Data on effective hole mass and band gap for crystals that contain magnesium

Calculations with PBEsol in VASP supplied the effective hole mass and band gap shown here for 10 crystals that contain magnesium. Mean atomic mass is not a calculated result but follows from the chemical formula.

| crystal | structure | hole mass (mₑ) | band gap (eV) | mean atomic mass (u) |
|---|---|---|---|---|
| SrMgF4 | P4/mmm | 2.01 | 5.7 | 31.32 |
| Mg3Se2S | P3m1 | 0.58 | 2.6 | 43.82 |
| BaMgSO | Cmcm | 0.75 | 2.4 | 52.42 |
| Mg2GaAgSe2S2 | Pmn2_1 | 0.92 | 1.8 | 56.03 |
| Mg3ZnTeSe2S | Amm2 | 0.43 | 0.8 | 56.99 |
| Mg2CdSe2S | Imm2 | 0.49 | 2.0 | 58.50 |
| MgZn3Se4 | P3m1 | 0.29 | 1.4 | 67.04 |
| MgZn5Te3S3 | P3m1 | 0.25 | 0.4 | 69.18 |
| Cs2Mg2I3Cl3 | Pm | 0.74 | 3.7 | 80.15 |
| MgZn3Te4 | P6_3mc | 0.27 | 1.4 | 91.36 |

As a rule, though not always, the entries with a larger effective hole mass also show a larger band gap. For Mg2GaAgSe2S2 (effective hole mass 0.92 mₑ, band gap 1.8 eV) and Mg3Se2S (effective hole mass 0.58 mₑ, band gap 2.6 eV), the tendency fails: the larger effective hole mass belongs to Mg2GaAgSe2S2, yet its band gap is smaller. Among all entries, SrMgF4 shows the largest band gap (5.7 eV) and MgZn5Te3S3 the smallest (0.4 eV).